Below you will find 13 crystals of four elements. Their minimum optical phonon frequency and formation energy were calculated with PET-OMAD-S, and UPET 0.3.1 was the program used.

| crystal | structure | min. optical phonon at Γ (cm⁻¹) | formation energy (eV/atom) |
|---|---|---|---|
| Os2P2NCl | Pc | 124.20 | 0.03 |
| VW3CN3 | Cm | 112.51 | −0.39 |
| Si3GeSnC3 | R3m | 87.89 | 0.34 |
| GaInBN3 | P3m1 | 79.07 | −0.15 |
| HfTi2Ta2Si5 | R3m | 72.19 | −0.38 |
| AlGaSbN | P3m1 | 38.75 | −0.14 |
| YGa3In2N6 | P3m1 | 28.92 | −0.46 |
| BaCaPI | Pmm2 | 19.64 | −1.15 |
| CsCaIBr2 | P4/mmm | −26.03 | −1.98 |
| Na3As2PBr2 | Fmm2 | −62.43 | −0.59 |
| Ca3Nb4Pb3S16 | C2/m | −68.21 | −0.97 |
| Ti2NbW3C6 | C2/m | −85.51 | −0.42 |
| Y2ScGaN4 | P4mm | −214.10 | −1.40 |

As a general pattern, the minimum optical phonon frequency tends to be higher where the formation energy is higher. Some crystals may not follow it. Looking closely, Ti2NbW3C6 and BaCaPI do not fit the pattern. The formation energy is −0.42 eV/atom for Ti2NbW3C6 and −1.15 eV/atom for BaCaPI, while the minimum optical phonon frequency is −85.51 cm⁻¹ for Ti2NbW3C6 and 19.64 cm⁻¹ for BaCaPI, so the minimum optical phonon frequency of Ti2NbW3C6 is lower. Another counterexample comes from AlGaSbN and VW3CN3. If you look at the formation energy, AlGaSbN has the higher value (−0.14 eV/atom against −0.39 eV/atom). Now look at the minimum optical phonon frequency. Here AlGaSbN has 38.75 cm⁻¹ and VW3CN3 has 112.51 cm⁻¹, so the minimum optical phonon frequency of AlGaSbN is lower than that of VW3CN3. If we average separately, the 3 crystals that contain calcium reach a mean formation energy of −1.37 eV/atom, and the rest reach −0.36 eV/atom. Looking down the column, Si3GeSnC3 has the highest formation energy in the table (0.34 eV/atom), while CsCaIBr2 has the lowest (−1.98 eV/atom).

As a beginner, you may be surprised to see negative phonon frequencies in this table. They are how imaginary frequencies are written, and they show that the structure is not stable in this form.